### Table of maximum gap near the Fermi level and maximum shift of a host atom for point defects in crystals that contain aluminium

Calculated with r2SCAN in VASP, the maximum gap near the Fermi level and maximum shift of a host atom of 10 point defects in crystals that contain aluminium are collected in the table below.

```
crystal	crystal structure	defect	max. gap near the Fermi level (eV)	max. shift of a host atom (Å)
AlP	wurtzite	Al-on-P antisite, cell of 36 atoms	0.56	0.195
AlBN2	R3m	N vacancy (next to 1 Al and 3 B), cell of 27 atoms	1.75	0.381
AlIn3N4	Pm	In-on-Al antisite, cell of 32 atoms	0.67	0.235
Al2Ru	Fddd	Li interstitial, cell of 25 atoms	0.37	0.330
Al2SiO5	Pnma	Si-on-Al antisite (6-fold site), cell of 32 atoms	5.60	0.087
GaAlN2	R-3m	N vacancy, cell of 51 atoms	2.53	0.104
Al4SbP3	Cm	Al interstitial, cell of 33 atoms	0.60	0.222
AlGaS3	Cm	Al interstitial, cell of 31 atoms	0.81	2.104
AlInS3	P6_3/mmc	In interstitial, cell of 31 atoms	0.61	1.251
AlN	zinc blende	N interstitial, cell of 33 atoms	1.27	0.509
```

For this set of crystals, maximum shift of a host atom and maximum gap near the Fermi level vary without any clear connection. With 5.60 eV, the Si-on-Al antisite in Al2SiO5 has the largest maximum gap near the Fermi level listed, while the Li interstitial in Al2Ru has the smallest at 0.37 eV.